Calculated band gaps of crystals of three elements

The values of band gaps in this table are calculated, not measured. They come from WC runs in Quantum ESPRESSO 7.5 for 13 crystals of three elements. r2SCAN was used for the preceding structure relaxation. The mean atomic mass needs no calculation. The formula fixes it.

```
crystal                     band gap (eV)  mean atomic mass (u)
HgPbTe2 (R-3m)                       0.00                   166
Cs3AuGe4 (Pmmn)                      0.92                   111
ZnCdTe2 (P3m1)                       0.60                   108
Pt2PbO3 (Cmmm)                       0.00                   108
Bi2SeO2 (I4/mmm)                     0.35                   106
CsPbCl3 (cubic perovskite)           1.95                    89
MgGeSb2 (P3m1)                       0.00                    85
AlAgSe2 (I-42d)                      1.07                    73
GaIn4P5 (I-4)                        0.62                    68
RuWO4 (Cmmm)                         0.00                    58
Nb3WO8 (Cmmm)                        0.00                    49
ScSbO3 (R-3)                         2.60                    43
NbVC2 (Fd-3m)                        0.00                    42
```

In this set, the mean atomic mass does not follow the band gap in any clear way.